Density of states near the Fermi level, work function and mean nearest-neighbour distance calculated for films that contain silicon

The table summarizes the density of states near the Fermi level, work function and mean nearest-neighbour distance computed for 12 films that contain silicon, using the r2SCAN method as implemented in the unnamed plane-wave code.

<table>
<tr><th>crystal</th><th>crystal structure</th><th>film</th><th>DOS within 0.2 eV of the Fermi level (states/eV per atom)</th><th>work function (eV)</th><th>mean nearest-neighbour distance (Å)</th></tr>
<tr><td>Zr2TaSiC4(11-20)</td><td>P3m1</td><td>5.1 Å</td><td>0.286</td><td>3.5</td><td>2.00</td></tr>
<tr><td>Si13Sn2C5(11-20)</td><td>–</td><td>8 Å, Sn at the surface</td><td>0.285</td><td>4.2</td><td>2.02</td></tr>
<tr><td>W2SiC(11-20)</td><td>P-6m2</td><td>8.9 Å</td><td>0.369</td><td>4.5</td><td>2.21</td></tr>
<tr><td>NiSi2(111)</td><td>fluorite</td><td>15.6 Å</td><td>0.290</td><td>4.7</td><td>2.31</td></tr>
<tr><td>Ta2Ni5Pd5Si5Ge3(100)</td><td>–</td><td>8 Å, Ta at the surface</td><td>0.495</td><td>4.4</td><td>2.36</td></tr>
<tr><td>Ru2Si(100)</td><td>Pnma</td><td>10.5 Å</td><td>0.779</td><td>4.4</td><td>2.44</td></tr>
<tr><td>Pd2SiGe(010)</td><td>Pmc2_1</td><td>18.8 Å</td><td>0.357</td><td>4.3</td><td>2.45</td></tr>
<tr><td>La2Co2SiSn(100)</td><td>–</td><td>8 Å, Sn at the surface</td><td>0.549</td><td>3.0</td><td>2.49</td></tr>
<tr><td>AlPd16Si(001)</td><td>–</td><td>8 Å, Si at the surface</td><td>1.137</td><td>4.9</td><td>2.54</td></tr>
<tr><td>Hf2TaSi2(100)</td><td>P4/mbm</td><td>6.8 Å</td><td>0.766</td><td>3.9</td><td>2.59</td></tr>
<tr><td>Zr3RuW2Si3(010)</td><td>–</td><td>12 Å, Si at the surface</td><td>0.687</td><td>3.9</td><td>2.59</td></tr>
<tr><td>NbWSi(001)</td><td>–</td><td>10 Å, Si at the surface</td><td>0.651</td><td>4.7</td><td>2.61</td></tr>
</table>

With 4.9 eV, the work function of AlPd16Si(001) is the largest in the set. The smallest work function, 3.0 eV, is calculated for La2Co2SiSn(100). The work function and the density of states near the Fermi level of the listed crystals do not appear to be correlated in any clear way.